The transverse speed of sound, formation energy and volume per atom of crystals of space group C2/m

The following table gives the transverse speed of sound, formation energy and volume per atom of 14 crystals of space group C2/m. Every value in it was calculated with PET-OMAD-S in UPET.

```
crystal       transverse speed of sound (km/s)  formation energy (eV/atom)  volume per atom (Å³)
SrCa5                                    2.060                      0.0090                  42.2
HgSn2Pb3Te6                              1.509                     -0.2851                  31.5
MgSn2Pb3Te6                              1.770                     -0.4124                  31.3
Pb4Te2SeS                                1.753                     -0.4457                  30.1
SnPb5Se2S4                               1.802                     -0.5235                  26.2
Ge8TeSe7                                 2.320                     -0.2153                  22.0
Sr2CaMgCu4P4                             3.113                     -0.7608                  18.2
Cu3Au4PdSn4                              1.503                     -0.1818                  17.9
WAs2                                     2.703                     -0.1091                  16.7
Mg2PdPt                                  2.039                     -0.5432                  15.9
Y9Sc2InN12                               4.407                     -1.7225                  13.6
Hf4TiN5                                  3.498                     -1.9303                  11.0
Ta5NbC6                                  3.371                     -0.6816                  11.0
Ti4Mo3N7                                 4.192                     -1.2876                   9.6
```

I find the highest transverse speed of sound for Y9Sc2InN12, at 4.407 km/s, and the lowest for Cu3Au4PdSn4, at 1.503 km/s. On the whole, crystals with a higher transverse speed of sound have a smaller volume per atom, though the rule is not strict. Compare SrCa5 and Cu3Au4PdSn4. The transverse speed of sound is 2.060 km/s for SrCa5 and 1.503 km/s for Cu3Au4PdSn4, the volume per atom 42.2 Å³ and 17.9 Å³. Here the crystal with the higher transverse speed of sound has the larger volume per atom, contrary to the trend. Sr2CaMgCu4P4 and Mg2PdPt break the tendency too. I get a higher transverse speed of sound for Sr2CaMgCu4P4 (3.113 km/s, compared with 2.039 km/s for Mg2PdPt), but the volume per atom of Sr2CaMgCu4P4 is larger, at 18.2 Å³ compared with 15.9 Å³. The mean transverse speed of sound is 4.032 km/s for the 3 crystals that contain nitrogen and 2.177 km/s for all others.